Calculations with PBEsol in VASP give the distance to the site's neighbours and change in volume per atom listed below for 16 iridium-doped crystals.

| crystal | crystal structure | defect | mean distance to neighbours (Å) | change in volume (%) |
|---|---|---|---|---|
| RuSn2 | I4/mcm | Ir-doped, cell of 24 atoms | 2.804 | 0.20 |
| ZnPt3 | Cu3Au type | Ir-doped, cell of 32 atoms | 2.726 | −0.17 |
| NiRuSi2 | P4/mmm | Ir-doped, cell of 32 atoms | 2.685 | 0.39 |
| TaRuSb | half-Heusler | Ir-doped, cell of 24 atoms | 2.677 | 0.33 |
| Ru | fcc | Ir-doped, cell of 27 atoms | 2.674 | 0.18 |
| Al3NiPt | P3m1 | Ir-doped, cell of 30 atoms | 2.606 | −0.15 |
| AlRu | CsCl type | Ir-doped, cell of 32 atoms | 2.590 | 0.04 |
| NiRuGe2 | Pmn2_1 | Ir-doped, cell of 32 atoms | 2.492 | 0.33 |
| FeAs2 | Pnnm | Ir-doped, cell of 24 atoms | 2.451 | 2.25 |
| CoNiSi4 | R-3m | Ir-doped, cell of 24 atoms | 2.416 | 2.43 |
| Cu2ZnSnSe4 | I-42m | Ir-doped, cell of 32 atoms | 2.381 | −2.06 |
| LaRu4P12 | Im-3 | Ir-doped, cell of 34 atoms | 2.367 | 0.20 |
| NiSi3P4 | I-42m | Ir-doped, cell of 32 atoms | 2.238 | 1.10 |
| RuO2 | P4_2/mnm | Ir-doped, cell of 24 atoms | 1.979 | 0.38 |
| MgTa2O6 | P4_2/mnm | Ir-doped, cell of 36 atoms | 1.975 | −0.62 |
| Li4RhH4 | I4/m | Ir-doped, cell of 36 atoms | 1.698 | 0.40 |

Of all crystals listed, Ir-doped CoNiSi4 has the largest change in volume per atom (2.43 %), while Ir-doped Cu2ZnSnSe4 has the smallest (−2.06 %). In this set of crystals, the change in volume per atom does not follow the distance to the site's neighbours in any recognizable way. Although the distance to the site's neighbours of Ir-doped CoNiSi4 (2.416 Å) is close to that of Ir-doped Cu2ZnSnSe4 (2.381 Å), their change in volume per atom differs clearly: 2.43 % against −2.06 %.